### Computed values for crystals of space group I-4m2: volume per atom and band gap

The table summarizes RPBE results from VASP for the volume per atom and band gap of 12 crystals of space group I-4m2.

```
crystal	volume per atom (Å³)	band gap (eV)
Al2BN3	9.14	3.042
VGaSi2O8	9.91	1.163
VInSi2O8	10.72	0.975
Hf2TiTaN4	11.16	0.000
YVSi2O8	11.22	0.746
Hf2TiNbN4	11.25	0.000
ZrHfSi2O8	11.31	4.612
ZrHf2TiN4	11.57	0.000
ZrHf2TaN4	11.71	0.000
ZrHf2NbN4	11.75	0.000
ZrHfO4	14.64	4.027
Al2BP3	17.93	1.007
```

Knowing the volume per atom of a crystal here tells us little about its band gap. Compare YVSi2O8 (volume per atom 11.22 Å³, band gap 0.746 eV) with ZrHfSi2O8 (volume per atom 11.31 Å³, band gap 4.612 eV): nearly equal in volume per atom, yet clearly apart in band gap. Taken as a group, the 3 crystals that contain titanium show a mean band gap of 0.000 eV. For the remaining crystals the mean is 1.730 eV. Because RPBE usually overestimates volumes slightly, the densities it gives are usually slightly too low.